I used VASP with PBE+U to calculate the maximum atomic spin moment, volume per atom and formation energy of the 15 crystals of space group I4mm in this table.

| crystal | max. spin moment of an atom (μB) | volume per atom (Å³) | formation energy (eV/atom) |
|---|---|---|---|
| Sr3VGaO7 | 0.00 | 13.18 | -2.832 |
| Sr2VBiO6 | 0.00 | 16.17 | -2.547 |
| KBa2V2O7 | 0.68 | 14.11 | -2.697 |
| K2V5O13 | 0.97 | 17.44 | -2.392 |
| Sr3VRuO7 | 0.97 | 13.16 | -2.684 |
| Rb2V5O13 | 0.98 | 18.32 | -2.405 |
| Ca3TaNiO7 | 1.42 | 12.79 | -2.860 |
| Sr3VNiO7 | 1.44 | 12.98 | -2.563 |
| Cs2V4MnO13 | 2.71 | 19.59 | -2.248 |
| Ba3CrRuO7 | 2.80 | 14.54 | -2.539 |
| Sr3CrReO7 | 2.85 | 13.50 | -2.727 |
| Li6MnO5 | 3.05 | 8.72 | -2.083 |
| Na2Li4MnO5 | 3.11 | 10.95 | -1.797 |
| Ba3MnRuO7 | 3.73 | 14.67 | -2.474 |
| Sr3VFeO7 | 4.16 | 13.22 | -2.733 |

I see no clear relation between volume per atom and maximum atomic spin moment in this table. Taking only the 9 crystals that contain vanadium, I get a mean volume per atom of 15.35 Å³, against 12.53 Å³ for all other entries. Cs2V4MnO13 has the largest volume per atom in the table, 19.59 Å³, and Li6MnO5 has the smallest volume per atom, 8.72 Å³.

These are calculated results only. They do not show whether all the crystals can be made, and some have never existed except on paper.